Here we collect 8 crystals that contain platinum and list their Fermi velocity and maximum atomic spin moment. All values were calculated with SCAN, using VASP. The structures used here had already been relaxed with another method, PBEsol.

```
crystal   structure  mean Fermi velocity (×10⁵ m/s)  max. spin moment of an atom (μB)
FeNiPt         P3m1                            4.43                              3.05
NiPt           R-3m                            7.51                              1.06
CoPt           R-3m                            4.63                              2.01
FePt        WC type                            4.00                              3.06
Ni3Pt          R-3m                            3.35                              0.83
CoCuPt         P3m1                            4.16                              2.04
MnAgPtGe      F-43m                            7.08                              4.09
Co2NiPt        Cmmm                            4.18                              2.01
```

The highest Fermi velocity in the table belongs to NiPt, at 7.51 ×10⁵ m/s, and the lowest to Ni3Pt, at 3.35 ×10⁵ m/s. For this set of crystals, Fermi velocity and maximum atomic spin moment appear to be unrelated.